## Crystals that contain bismuth: volume per atom and maximum zone-centre phonon frequency without LO shift

I ran r2SCAN calculations in VASP 6.6.1 for 7 crystals that contain bismuth, and the table collects the resulting volume per atom and maximum zone-centre phonon frequency without LO shift.

```json
[
  {"crystal": "ScNiBi", "structure": "half-Heusler", "volume per atom (Å³)": 20.0, "max. phonon at Γ, no LO shift (cm⁻¹)": 221.37},
  {"crystal": "CaMg2Bi2", "structure": "P-3m1", "volume per atom (Å³)": 30.1, "max. phonon at Γ, no LO shift (cm⁻¹)": 240.16},
  {"crystal": "NbSiBi", "structure": "P4/nmm", "volume per atom (Å³)": 19.6, "max. phonon at Γ, no LO shift (cm⁻¹)": 365.76},
  {"crystal": "Mg3BiAs2P", "structure": "P-6m2", "volume per atom (Å³)": 29.5, "max. phonon at Γ, no LO shift (cm⁻¹)": 427.23},
  {"crystal": "Cd2Ag3BiO6", "structure": "C2/m", "volume per atom (Å³)": 15.8, "max. phonon at Γ, no LO shift (cm⁻¹)": 573.03},
  {"crystal": "BiSbO4", "structure": "Cmmm", "volume per atom (Å³)": 14.3, "max. phonon at Γ, no LO shift (cm⁻¹)": 715.86},
  {"crystal": "BiCN2F", "structure": "Cmcm", "volume per atom (Å³)": 12.8, "max. phonon at Γ, no LO shift (cm⁻¹)": 2047.46}
]
```

I see a general tendency for the volume per atom to be smaller when the maximum zone-centre phonon frequency without LO shift is higher. It is a tendency, not a law. The tendency does not hold for CaMg2Bi2 compared with ScNiBi. Although the maximum zone-centre phonon frequency without LO shift of CaMg2Bi2 is higher (240.16 cm⁻¹ against 221.37 cm⁻¹), its volume per atom, 30.1 Å³, is larger than the 20.0 Å³ of ScNiBi. The largest volume per atom in the table belongs to CaMg2Bi2, at 30.1 Å³, and the smallest to BiCN2F, at 12.8 Å³.